The density, formation energy and mean nearest-neighbour distance of crystals of two elements

Calculations with MACE-MPA-0 in MACE give the density, formation energy and mean nearest-neighbour distance for each of the 13 crystals of two elements in the table.

| crystal | structure | density (g/cm³) | formation energy (eV/atom) | mean nearest-neighbour distance (Å) |
|---|---|---|---|---|
| TcO2 | P4_2/mnm | 6.7 | -1.56 | 1.94 |
| IrO2 | I4_1/amd | 9.7 | -0.69 | 2.03 |
| CrSi | P6_3/mmc | 3.9 | 0.56 | 2.37 |
| NbMn2 | P6_3/mmc | 8.5 | -0.22 | 2.51 |
| AlAg | P2_1/m | 6.5 | -0.05 | 2.69 |
| NbCu | CsCl type | 8.5 | 0.18 | 2.70 |
| TiNb2 | CdI2 type | 7.2 | 0.00 | 2.82 |
| TiAl | R-3m | 3.7 | -0.22 | 2.85 |
| Al5Ag | P4/mmm | 4.0 | -0.01 | 2.85 |
| DyAl2 | cubic Laves | 5.9 | -0.53 | 2.94 |
| HfSn | CsCl type | 11.0 | -0.07 | 3.08 |
| HfCd | P4/nmm | 11.0 | -0.10 | 3.09 |
| InSb | WC type | 7.1 | 0.11 | 3.37 |

Of the crystals in the table, InSb has the largest mean nearest-neighbour distance (3.37 Å) and TcO2 has the smallest mean nearest-neighbour distance (1.94 Å). No clear connection between the mean nearest-neighbour distance and the formation energy can be read from this table.